# Computed formation energy, density of states near the Fermi level and Fermi velocity across crystals of two elements

The table lists the formation energy, density of states near the Fermi level and Fermi velocity of 15 crystals of two elements, calculated with PBEsol in the unnamed plane-wave code.

| crystal | structure | formation energy (eV/atom) | DOS within 0.2 eV of the Fermi level (states/eV per atom) | mean Fermi velocity (×10⁵ m/s) |
|---|---|---|---|---|
| Ge3Sn | Cmmm | 0.16 | 0.44 | 10.38 |
| InSe | rock salt | -0.44 | 0.48 | 8.72 |
| HfAl3 | Cu3Au type | -0.39 | 0.43 | 8.19 |
| Mg2Sb | antifluorite | -0.15 | 0.66 | 7.71 |
| Be3Sn | P-6m2 | 0.73 | 0.46 | 7.39 |
| NbIr | P4/mmm | -0.53 | 0.80 | 6.23 |
| TiMo3 | Fm-3m | -0.13 | 0.78 | 5.73 |
| NaSb | rock salt | 0.27 | 1.06 | 5.24 |
| Nb2F | Fmmm | -0.92 | 0.57 | 5.22 |
| SrMg3 | Fm-3m | -0.03 | 0.69 | 5.09 |
| Ta2W | P-3m1 | -0.06 | 0.94 | 4.82 |
| Hf2Zn | I4/mmm | -0.18 | 0.75 | 3.90 |
| Ta3Rh | Cu3Au type | -0.05 | 1.12 | 3.83 |
| VS | NiAs type | -1.06 | 0.71 | 3.79 |
| V2F | Fmmm | -0.92 | 0.81 | 3.03 |

In most pairs, the crystal with the higher Fermi velocity has the lower density of states near the Fermi level. Compare NaSb with VS: the Fermi velocity is 5.24 ×10⁵ m/s against 3.79 ×10⁵ m/s, while the density of states near the Fermi level is 1.06 states/eV per atom against 0.71 states/eV per atom, so NaSb has the higher density of states near the Fermi level despite the higher Fermi velocity. NaSb and Nb2F match closely in Fermi velocity (5.24 ×10⁵ m/s, 5.22 ×10⁵ m/s) yet not in density of states near the Fermi level (1.06 states/eV per atom, 0.57 states/eV per atom). Of all entries, Ge3Sn reaches the highest Fermi velocity (10.38 ×10⁵ m/s) and V2F the lowest (3.03 ×10⁵ m/s).